### A table of crystals that contain barium and their formation energy and elastic constant C44

Here we look at 13 crystals that contain barium. For each one, the table gives the formation energy and elastic constant C44, calculated with PBEsol using Quantum ESPRESSO 7.5.

```
crystal            formation energy (eV/atom)  C44 (GPa)
BaSi2 (CdI2 type)                       -0.42      53.48
BaAgAs (P-6m2)                          -0.78      23.63
BaNaP (P-62m)                           -0.80      28.05
BaFe2P2 (I4/mmm)                        -0.89      59.39
Ba2NaBrO6 (Fm-3m)                       -1.50      51.65
Ba2LiBrO6 (Fm-3m)                       -1.53      68.13
Ba2PCl (R-3m)                           -1.71      19.31
RbBa2PCl2 (P-6m2)                       -1.71      10.40
BaGe2PbO6 (Fm-3m)                       -1.82     147.74
Ba2MgTeO6 (Fm-3m)                       -2.32      95.58
BaBr2 (fluorite)                        -2.40       7.84
BaTaNO2 (P4mm)                          -2.46     105.43
BaCa2F6 (P-3m1)                         -3.89      39.11
```

Knowing the elastic constant C44 of a crystal here does not tell you much about its formation energy. The crystals that contain oxygen, 5 in all, have a mean elastic constant C44 of 93.71 GPa, while the other crystals have a mean of 30.15 GPa. Of all the crystals in the table, BaGe2PbO6 has the highest elastic constant C44, 147.74 GPa, and BaBr2 has the lowest, 7.84 GPa.